Computed volume per atom and elastic constant C33 for a set of crystals of space group P4/nmm

The table lists the volume per atom and elastic constant C33 of 19 crystals of space group P4/nmm, calculated with PET-MAD-S 1.6 in UPET 0.3.1.

\begin{tabular}{lrr}
\hline
crystal & volume per atom (Å³) & C33 (GPa) \\
\hline
NbWC & 13.07 & 512.74 \\
ZrHfN2 & 11.89 & 492.02 \\
HfTiN2 & 10.75 & 447.53 \\
ZrSiO & 13.27 & 423.30 \\
TaPdGe & 16.70 & 316.93 \\
PdMoGe & 15.67 & 305.34 \\
RuSiGe & 15.13 & 302.32 \\
NbCu & 15.20 & 243.99 \\
ZrAg & 20.12 & 140.02 \\
ZrGa2Cu & 16.66 & 123.43 \\
LaGaPd2Sb & 21.24 & 118.02 \\
NaMgP & 21.23 & 95.11 \\
BaZnPdSb2 & 25.26 & 83.40 \\
NaMgAs & 22.73 & 74.95 \\
CaMgBiF & 22.34 & 64.49 \\
NaMgSb & 27.20 & 62.31 \\
NaMgBi & 28.90 & 54.23 \\
NaSiSn & 26.10 & 53.91 \\
CsLaMoO5 & 18.95 & 37.31 \\
\hline
\end{tabular}

With 512.74 GPa, NbWC showed the highest elastic constant C33 of all entries. At the other end, the elastic constant C33 of CsLaMoO5 was 37.31 GPa. Crystals with a higher elastic constant C33 generally had a smaller volume per atom, although the trend was not strict. An exception was BaZnPdSb2, whose elastic constant C33 of 83.40 GPa exceeded the 37.31 GPa of CsLaMoO5, while its volume per atom of 25.26 Å³ was larger than the 18.95 Å³ of CsLaMoO5. A mean elastic constant C33 of 68.10 GPa was found for the 5 crystals that contain sodium, against 257.92 GPa for the others. Moving down the group gave a continuous decrease in the elastic constant C33 (NaMgP 95.11 GPa, NaMgAs 74.95 GPa, NaMgSb 62.31 GPa, NaMgBi 54.23 GPa).